## Point defects in crystals that contain scandium: change in volume per atom and distance to the site's neighbours from calculation

All values of change in volume per atom and distance to the site's neighbours in this table come from SevenNet-l3i5 calculations performed with SevenNet 0.13.0 on 9 point defects in crystals that contain scandium.

| crystal | crystal structure | defect | change in volume (%) | mean distance to neighbours (Å) |
|---|---|---|---|---|
| La3Sc | Imm2 | 20% Hf | -1.2 | 3.5500 |
| Sc4C3 | R-3m | 4.76% N | -0.8 | 2.4009 |
| YScInN3 | I4mm | Al-doped, cell of 30 atoms | -0.4 | 2.2995 |
| YSc2N3 | Fmmm | 10% Zr, −2.25% biaxial strain in the (110) plane | 0.3 | 2.2732 |
| ScAlN2 | P3m1 | C-doped, cell of 36 atoms | 0.5 | 2.1235 |
| ScZnGaO4 | R3m | F-doped, cell of 28 atoms | 1.6 | 2.2952 |
| ScTaN2 | P6_3/mmc | Sb-doped, cell of 32 atoms | 2.0 | 2.3224 |
| Sc2Ti2O7 | C2/m | 25% Pb | 4.2 | 2.3413 |
| ScAl2N3 | P-3m1 | S-doped, cell of 36 atoms | 4.6 | 2.3478 |

With 3.5500 Å, La3Sc with 20% Hf shows the largest distance to the site's neighbours in the table, while the smallest distance to the site's neighbours, 2.1235 Å, belongs to C-doped ScAlN2. Here the change in volume per atom and the distance to the site's neighbours appear to be largely unrelated. Splitting the table into the 5 crystals that contain nitrogen and the rest gives mean values of distance to the site's neighbours of 2.2733 Å and 2.6468 Å, respectively.